**Maximum shift of a host atom, outward shift of the neighbours and maximum gap near the Fermi level for a set of scandium vacancies**

The table below lists the maximum shift of a host atom, outward shift of the neighbours and maximum gap near the Fermi level of 13 scandium vacancies, all calculated with PBEsol in Quantum ESPRESSO.

```
crystal,crystal structure,defect,max. shift of a host atom (Å),mean outward shift of neighbours (Å),max. gap near the Fermi level (eV)
Sc2AlGaO6,R3,"Sc vacancy (site 1 of 2), cell of 39 atoms",0.21,0.176,4.302
ScGaO3,R3c,"Sc vacancy, cell of 39 atoms",0.29,0.175,3.510
Sc2AlInO6,R3,"Sc vacancy (site 1 of 2), cell of 39 atoms",0.40,0.193,3.367
ScInO3,R-3,"Sc vacancy, cell of 39 atoms",0.27,0.215,3.019
Sc2CdO4,spinel,"Sc vacancy, cell of 27 atoms",0.28,0.260,2.610
CuScO2,R-3m,"Sc vacancy, cell of 27 atoms",0.32,0.264,2.580
ScInN2,R-3m,"Sc vacancy, cell of 27 atoms",0.17,0.173,2.244
ScN,zinc blende,"Sc vacancy, cell of 31 atoms",0.36,0.359,1.722
Sc2SnPbO6,R3,"Sc vacancy (site 2 of 2), cell of 29 atoms",0.64,0.242,1.166
Sc4InN5,C2/m,"Sc vacancy (site 2 of 2), cell of 29 atoms",0.16,0.151,1.073
Y2ScAlN4,P-42m,"Sc vacancy, cell of 31 atoms",0.39,0.359,1.025
Sc3InN4,P4/mmm,"Sc vacancy (site 2 of 2), cell of 31 atoms",0.15,0.132,0.767
YSc4Al2N7,Cm,"Sc vacancy (site 4 of 4), cell of 41 atoms",0.26,0.156,0.654
```

Of the crystals listed, the Sc vacancy in Sc2AlGaO6 has the largest maximum gap near the Fermi level (4.302 eV) and the Sc vacancy in YSc4Al2N7 the smallest (0.654 eV). Sorting the crystals by maximum gap near the Fermi level does not bring any clear order to the outward shift of the neighbours.